Crystals of three elements compared by minimum direct gap and volume per atom

We calculated the minimum direct gap and volume per atom of 14 crystals of three elements. The method was PBEsol, and the runs were done in Quantum ESPRESSO 7.5.

| crystal | minimum direct gap (eV) | volume per atom (Å³) |
|---|---|---|
| TlBiTe2 (R-3m) | 0.2 | 33.757 |
| Sr2CaS3 (P-3m1) | 2.8 | 25.119 |
| GaAlAs2 (Pmn2_1) | 1.0 | 22.788 |
| Na3AsS4 (I-43m) | 1.4 | 21.435 |
| OsSnSe (Pmn2_1) | 0.9 | 19.361 |
| RbYO2 (R-3m) | 3.7 | 16.706 |
| TiGeO4 (Imm2) | 3.6 | 15.993 |
| LiNbS2 (P6_3/mmc) | 1.6 | 15.336 |
| Cd2GeO4 (I-42d) | 1.0 | 14.357 |
| CaSnO3 (R-3) | 3.4 | 13.332 |
| Ca3V2O8 (C2/m) | 3.6 | 12.822 |
| La2Ti2O7 (Cmc2_1) | 3.0 | 12.456 |
| Na2CO3 (P6_3/mcm) | 4.7 | 10.925 |
| YAlO3 (R-3c) | 5.1 | 10.069 |

In the table, TlBiTe2 has the largest volume per atom. That value is 33.757 Å³. At the other end sits YAlO3, with 10.069 Å³. The minimum direct gap and the volume per atom tend to go opposite ways. A larger minimum direct gap usually comes with a smaller volume per atom. There can be exceptions. Not every pair follows this. For RbYO2, the minimum direct gap is 3.7 eV, above the 3.0 eV of La2Ti2O7. But the volume per atom of RbYO2 is 16.706 Å³, which is larger than the 12.456 Å³ of La2Ti2O7.